This table collects calculated Fermi velocity and volume per atom for 10 crystals that contain tantalum, obtained with PBEsol in VASP.

```
crystal  structure  mean Fermi velocity (×10⁵ m/s)  volume per atom (Å³)
HfTa         P-3m1                             3.1                 19.60
Ta2AlGa       Pmmm                             5.7                 16.21
TaRu          R-3m                             4.3                 15.72
TaIr2W      P4/mmm                             6.2                 15.17
TaAl2Rh     P4/mmm                             5.0                 14.98
HfTaNi2     P4/mmm                             3.6                 14.78
TaAl2Co     P4/mmm                             3.7                 14.06
Ta2SiC      P4/mmm                             6.8                 13.79
TaMnH         Amm2                             4.8                 10.20
TaVC2       P4/mmm                             5.3                 10.02
```

The highest Fermi velocity in the table belongs to Ta2SiC, at 6.8 ×10⁵ m/s, and the lowest to HfTa, at 3.1 ×10⁵ m/s. In this set, the volume per atom does not follow the Fermi velocity in any clear way.